# Lattice parameter b and lattice parameter c of crystals of space group Cmmm that contain carbon

The table lists the lattice parameter b and lattice parameter c of 6 crystals of space group Cmmm that contain carbon. All values were calculated with PBE in GPAW. A calculated result says nothing about synthesis. Some of these crystals are known only on paper.

\begin{tabular}{lrr}
\hline
crystal & b (Å) & c (Å) \\
\hline
Ti2TaCrC4 & 8.634 & 3.073 \\
Ta3NbC4 & 8.944 & 3.167 \\
ZrTa2WC4 & 8.989 & 3.181 \\
HfTa2NbC4 & 9.036 & 3.191 \\
Ta5WC6 & 13.394 & 4.457 \\
HfTa4NbC6 & 13.496 & 4.508 \\
\hline
\end{tabular}

The lattice parameter b and the lattice parameter c give the same sequence of crystals, without exception. HfTa4NbC6 has the largest lattice parameter c in the table, 4.508 Å. Ti2TaCrC4 has the smallest lattice parameter c, 3.073 Å.